**Crystals that contain tantalum: calculated density, density of states near the Fermi level and mean nearest-neighbour distance**

The table below lists the density, density of states near the Fermi level and mean nearest-neighbour distance of 11 crystals that contain tantalum, calculated at the PBEsol level with Quantum ESPRESSO. The mean atomic mass is not a calculated result but follows directly from the chemical formula.

| crystal | structure | density (g/cm³) | DOS within 0.2 eV of the Fermi level (states/eV per atom) | mean atomic mass (u) | mean nearest-neighbour distance (Å) |
|---|---|---|---|---|---|
| TiTaW2 | Pmmm | 15.44 | 1.2 | 149.12 | 2.740 |
| TaRu3 | Cu3Au type | 14.06 | 1.1 | 121.04 | 2.724 |
| Ta3Sn | P6_3/mmc | 14.88 | 1.1 | 165.39 | 2.841 |
| TaNb2C3 | P-6m2 | 9.85 | 0.8 | 67.13 | 2.254 |
| TaRuO4 | Cmmm | 8.65 | 0.6 | 57.67 | 1.995 |
| TaNbCN | P-6m2 | 11.37 | 0.5 | 74.97 | 2.214 |
| TaNb2CN2 | P-3m1 | 10.54 | 0.4 | 67.80 | 2.179 |
| HfTa2V2C5 | Immm | 11.26 | 0.4 | 70.23 | 2.129 |
| HfTa3C4 | P4/mmm | 14.24 | 0.3 | 96.17 | 2.225 |
| TiTaC2 | I4_1/amd | 10.05 | 0.3 | 63.21 | 2.173 |
| TiTaAlC | P-3m1 | 8.01 | 0.3 | 66.95 | 2.308 |

Among the crystals in the table, Ta3Sn has the largest mean nearest-neighbour distance (2.841 Å), whereas TaRuO4 has the smallest (1.995 Å). The mean nearest-neighbour distance and the mean atomic mass tend to increase together, so that crystals whose mean nearest-neighbour distance is larger mostly show a higher mean atomic mass. For TiTaAlC and TaNbCN the tendency does not hold. With 2.308 Å, the mean nearest-neighbour distance of TiTaAlC is larger than the 2.214 Å of TaNbCN, yet its mean atomic mass, 66.95 u, is lower than 74.97 u.